Effective electron mass, effective hole mass, lattice parameter a and band gap across crystals of space group P3m1

The table below holds calculated values of effective electron mass, effective hole mass, lattice parameter a and band gap for 13 crystals of space group P3m1. All of them come from PBEsol+D3 runs in GPAW 26.7.0.

```
crystal   electron mass (mₑ)  hole mass (mₑ)  a (Å)  band gap (eV)
Ga3AlAs4               0.057            0.13  3.988            0.7
In4Se3S                0.082            0.15  3.936            0.5
Ga3InSe4               0.085            0.15  3.800            0.5
Ga3AsP2                0.086            0.16  3.905            1.2
ZnCdTe2                0.083            0.20  4.368            0.8
ZnCdSe2                0.077            0.21  4.079            0.7
AlGa3P4                0.289            0.28  3.846            1.4
Al3AsP2                0.316            0.31  3.902            1.2
Ga4SeS3                0.522            0.32  3.616            1.2
CdZnS2                 0.149            0.39  3.898            1.4
Al4Se3S                0.458            0.42  3.667            1.0
Ga3AlN4                0.195            0.53  3.186            2.2
Al5GaN6                0.295            0.77  3.127            3.4
```

- In most pairs of crystals, the one with the larger effective electron mass has the smaller lattice parameter a.
- Al3AsP2 breaks the pattern relative to Ga3InSe4. Its effective electron mass is larger (0.316 mₑ against 0.085 mₑ), and still its lattice parameter a is larger (3.902 Å against 3.800 Å).
- Of all entries, ZnCdTe2 reaches the largest lattice parameter a (4.368 Å), while Al5GaN6 stays at the smallest (3.127 Å).
- Of the crystals, 3 contain cadmium. Their mean lattice parameter a is 4.115 Å, compared with 3.697 Å for the rest.